### Table of entropy at 298 K, bulk modulus and density for crystals that contain magnesium

The table lists the entropy at 298 K, bulk modulus and density of 8 crystals that contain magnesium, calculated with PBEsol in VASP 6.6.1.

| crystal | structure | entropy at 298 K (J/(K·mol of atoms)) | bulk modulus (GPa) | density (g/cm³) |
|---|---|---|---|---|
| MgZn3O4 | Cm | 20.8 | 139 | 4.980 |
| MgCdTe2 | R3m | 42.9 | 39 | 4.814 |
| Mg2Sn | antifluorite | 34.4 | 44 | 3.627 |
| Mg2Ag2BiSb | P-4m2 | 41.4 | 63 | 7.035 |
| MgTiB4 | Pmmm | 10.4 | 205 | 3.615 |
| LiMgPdSn | F-43m | 32.1 | 83 | 6.413 |
| MgB2 | P6/mmm | 11.4 | 153 | 2.681 |
| MgNi3B | Pm-3m | 27.0 | 166 | 6.286 |

As a tendency, crystals whose entropy at 298 K is higher have a lower bulk modulus. An exception is Mg2Ag2BiSb: its entropy at 298 K is higher than that of Mg2Sn (41.4 J/(K·mol of atoms) against 34.4 J/(K·mol of atoms)), yet its bulk modulus is higher (63 GPa against 44 GPa). For the 3 crystals that contain boron, the entropy at 298 K averages 16.3 J/(K·mol of atoms). The remaining crystals average 34.3 J/(K·mol of atoms). No crystal in the table exceeds the entropy at 298 K of MgCdTe2 (42.9 J/(K·mol of atoms)), and none falls below that of MgTiB4 (10.4 J/(K·mol of atoms)).